Formation energy and density, computed for crystals of three elements

Calculations with PBEsol in the unnamed plane-wave code gave the formation energy and density of 15 crystals of three elements shown in the table.

```json
[
  {"crystal": "AgPtW2", "structure": "Pmm2", "formation energy (eV/atom)": 0.20, "density (g/cm³)": 18.1},
  {"crystal": "Si8GeSn3", "structure": "P1", "formation energy (eV/atom)": 0.08, "density (g/cm³)": 3.9},
  {"crystal": "HoIr2Sn2", "structure": "I4/mmm", "formation energy (eV/atom)": -0.40, "density (g/cm³)": 12.5},
  {"crystal": "W3Si5Ge", "structure": "Fmm2", "formation energy (eV/atom)": -0.37, "density (g/cm³)": 10.4},
  {"crystal": "WGeC2", "structure": "P-4m2", "formation energy (eV/atom)": 0.71, "density (g/cm³)": 9.2},
  {"crystal": "Al3Fe2Ni3", "structure": "Amm2", "formation energy (eV/atom)": -0.45, "density (g/cm³)": 6.7},
  {"crystal": "SrZr3O6", "structure": "P4/mmm", "formation energy (eV/atom)": -2.75, "density (g/cm³)": 5.5},
  {"crystal": "CaZn3O4", "structure": "Cm", "formation energy (eV/atom)": -1.78, "density (g/cm³)": 4.8},
  {"crystal": "Mg5SnO6", "structure": "Cm", "formation energy (eV/atom)": -2.33, "density (g/cm³)": 3.6},
  {"crystal": "MgPbO3", "structure": "R3c", "formation energy (eV/atom)": -1.66, "density (g/cm³)": 7.7},
  {"crystal": "ZrRuSi", "structure": "Pnma", "formation energy (eV/atom)": -0.96, "density (g/cm³)": 7.7},
  {"crystal": "LiInTe2", "structure": "R-3m", "formation energy (eV/atom)": -0.51, "density (g/cm³)": 6.0},
  {"crystal": "LuSc2F9", "structure": "Cmmm", "formation energy (eV/atom)": -3.98, "density (g/cm³)": 3.5},
  {"crystal": "Zr2TiSi2", "structure": "P4/mbm", "formation energy (eV/atom)": -0.92, "density (g/cm³)": 5.5},
  {"crystal": "PbSnS2", "structure": "Fd-3m", "formation energy (eV/atom)": -0.51, "density (g/cm³)": 6.6}
]
```

- Formation energy and density tend to rise together across the table.
- Si8GeSn3 and MgPbO3 do not follow this tendency. The formation energy of Si8GeSn3 is higher (0.08 eV/atom vs. -1.66 eV/atom), yet its density is lower than that of MgPbO3 (3.9 g/cm³ vs. 7.7 g/cm³).
- Mean density: 12.6 g/cm³ for the 3 crystals that contain tungsten, 6.2 g/cm³ for the rest.